For 8 crystals that contain silicon, the isotopically pure lattice thermal conductivity at 300 K and maximum zone-centre phonon frequency without LO shift were calculated with PBEsol in the unnamed plane-wave code. The values are collected in the following table.

```
crystal             lattice thermal conductivity at 300 K, single isotopes (W/(m K))  max. phonon at Γ, no LO shift (cm⁻¹)
CdAg2SiTe4 (I-42m)                                                              1.37                                 342.6
SiGeSn2O8 (Cmmm)                                                               25.92                                 801.0
SiC (zinc blende)                                                             528.46                                 786.3
SiGe5 (Imm2)                                                                   43.27                                 385.5
Si7Ge (R3m)                                                                    63.65                                 500.5
Si3GeO8 (Pmmm)                                                                 48.21                                 911.9
Si7Ge (Amm2)                                                                   61.75                                 499.7
SnSiO4 (P2_1/c)                                                                12.51                                 819.0
```

Within this set, the maximum zone-centre phonon frequency without LO shift does not follow the isotopically pure lattice thermal conductivity at 300 K in any clear way. With 528.46 W/(m K), the isotopically pure lattice thermal conductivity at 300 K of SiC is the highest in the table. That of CdAg2SiTe4, 1.37 W/(m K), is the lowest.